Films that contain gallium: mean nearest-neighbour distance and surface energy

What follows are calculated mean nearest-neighbour distance and surface energy for 12 films that contain gallium. I did the calculations in UPET at the PET-OMat-S level.

```
crystal         crystal structure    film  mean nearest-neighbour distance (Å)  surface energy (J/m²)
HfGa(11-20)               WC type   6.2 Å                                2.730                    1.2
Li3GaIn(11-20)                R3m   6.9 Å                                2.727                    0.6
ScGaAu(11-20)              P6_3mc   8.9 Å                                2.696                    1.3
Ga2InSb2P(100)              I-4m2   6.4 Å                                2.585                    0.4
VGaSb(0001)                P3_112   4.6 Å                                2.555                    0.6
HfGaCo(10-10)               P-62m  17.9 Å                                2.540                    2.0
Ga2SbAs(11-20)                R3m   6.4 Å                                2.532                    0.5
GaAlAs2(11-20)                R3m  10.2 Å                                2.467                    0.6
GaInAsP(010)                   Pm  18.3 Å                                2.453                    0.5
Sc3Ga2N5(110)              I4/mmm   4.4 Å                                2.114                    0.9
Ga2AsN(100)                Pmn2_1   7.1 Å                                2.061                    0.5
GaAlN2(100)                Pmn2_1   4.8 Å                                1.850                    2.0
```

As far as I can tell, knowing the surface energy of a crystal in this set tells you little about its mean nearest-neighbour distance. The spread in mean nearest-neighbour distance is set by HfGa(11-20), at 2.730 Å, and GaAlN2(100), at 1.850 Å.